# Density, elastic constant C33 and Young's modulus of crystals of space group R3m, calculated values

Using UPET at the PET-OMat-S level, I obtained the density, elastic constant C33 and Young's modulus of 7 crystals of space group R3m, as listed below.

```
crystal       density (g/cm³)  C33 (GPa)  Young's modulus (GPa)
Al5Ga3B2As10             4.26     155.99                    106
MgZn3CdTe5               5.06      73.80                     43
AlInSbN                  5.20     131.93                     61
ScGaIn3N5                5.87     247.34                    145
Sc2Ni2SnSe               6.15     173.49                    123
Al2Cu2Ag                 6.59     212.96                     83
Mo3N2                    9.29     394.84                    188
```

The density ranges from 4.26 g/cm³ for Al5Ga3B2As10 up to 9.29 g/cm³ for Mo3N2. In most cases, the crystal with the higher density also has the higher elastic constant C33. Not every pair follows this. For MgZn3CdTe5 the density is 5.06 g/cm³ and for Al5Ga3B2As10 it is 4.26 g/cm³, so MgZn3CdTe5 has the higher density, yet the elastic constant C33 of MgZn3CdTe5, 73.80 GPa, is lower than that of Al5Ga3B2As10, 155.99 GPa.